Crystals that contain scandium: band gap and longitudinal speed of sound

In the table below, 7 crystals that contain scandium are listed together with their band gap and longitudinal speed of sound, which were calculated with r2SCAN using GPAW.

```
crystal,band gap (eV),longitudinal speed of sound (km/s)
ScMnS2 (P4/mmm),0.00,6.43
ScN (rock salt),0.35,10.11
Mg2ScCuS4 (I-42m),2.19,5.81
ScCu (CsCl type),0.00,5.37
ScPtSb (half-Heusler),0.73,4.64
ScCd (CsCl type),0.00,4.54
ScNiSb (half-Heusler),0.36,5.64
```

In this set of crystals, the band gap shows no clear dependence on the longitudinal speed of sound.